Computed surface energy, mean nearest-neighbour distance and work function of films with (001) faces

The table below lists 11 films with (001) faces with their surface energy, mean nearest-neighbour distance and work function. All of these values come from r2SCAN calculations run in VASP.

| crystal | crystal structure | film | surface energy (J/m²) | mean nearest-neighbour distance (Å) | work function (eV) |
|---|---|---|---|---|---|
| Pt2Mo(001) | Immm | 8.3 Å | 2.440 | 2.7037 | 5.5 |
| Nb2MoSi6(001) | C222 | 6.5 Å | 2.286 | 2.5536 | 3.9 |
| SbO2(001) | C2/c | 6.5 Å | 1.763 | 1.9923 | 6.6 |
| TiSiGe(001) | P2/c | 8.4 Å | 1.731 | 2.4823 | 4.4 |
| Cu5Pt(001) | P2/m | 18.7 Å | 1.693 | 2.5239 | 4.9 |
| Zn2C(001) | P4_2/mnm | 8.2 Å | 1.507 | 1.9638 | 4.6 |
| In3Ru(001) | P4_2/mnm | 7.2 Å | 1.414 | 2.6753 | 4.3 |
| Ti2VN3(001) | I4/mmm | 6.3 Å | 1.206 | 2.0291 | 2.9 |
| SrSi2(001) | P4_132 | 6.6 Å | 0.918 | 2.6246 | 3.4 |
| LaBi(001) | rock salt | 16.4 Å | 0.512 | 3.2887 | 3.8 |
| Sr(001) | bcc | 21.0 Å | 0.375 | 4.1757 | 2.5 |

If you scan the work function column, the top value belongs to SbO2(001) with 6.6 eV and the bottom value to Sr(001) with 2.5 eV. As a rough pattern, crystals with a larger work function also tend to have a higher surface energy, though not every pair follows it.

One pair that breaks the pattern is Cu5Pt(001) and Nb2MoSi6(001). The work function of Cu5Pt(001) is 4.9 eV and that of Nb2MoSi6(001) is 3.9 eV, yet the surface energy of Cu5Pt(001), 1.693 J/m², is lower than the 2.286 J/m² of Nb2MoSi6(001). LaBi(001) and Ti2VN3(001) break the pattern too. LaBi(001) has the larger work function of the two (3.8 eV against 2.9 eV), but its surface energy of 0.512 J/m² is lower than the 1.206 J/m² of Ti2VN3(001).